Calculated band gaps of crystals of space group Cm

The table lists the band gaps of 8 crystals of space group Cm, calculated with HSE06 in VASP. Prior to these calculations, all structures were relaxed using r2SCAN. The mean atomic mass requires no calculation beyond the formula and is given for reference.

| crystal | band gap (eV) | mean atomic mass (u) |
|---|---|---|
| HgCdSe2 | 0.7 | 117.74 |
| TaNbAsP | 0.0 | 94.94 |
| Ga5SbAs3P | 1.3 | 72.61 |
| Ga4As3P | 1.6 | 66.83 |
| SiGe3 | 0.7 | 61.49 |
| TiCu4GeS6 | 1.1 | 47.25 |
| Ge3C5 | 1.9 | 34.74 |
| Sc2TiSnO7 | 5.9 | 33.50 |

In terms of band gap, Sc2TiSnO7 (5.9 eV) and TaNbAsP (0.0 eV) mark the two ends of the range. A larger band gap is, for the most part, accompanied by a lower mean atomic mass.

The tendency does not hold for Ga5SbAs3P compared with SiGe3. Although the band gap of Ga5SbAs3P is larger, 1.3 eV as opposed to 0.7 eV, its mean atomic mass of 72.61 u is higher than the 61.49 u of SiGe3. Ga4As3P and TiCu4GeS6 also do not follow the trend. The band gap is larger for Ga4As3P (1.6 eV) than for TiCu4GeS6 (1.1 eV), while the mean atomic mass of Ga4As3P (66.83 u) is higher than that of TiCu4GeS6 (47.25 u).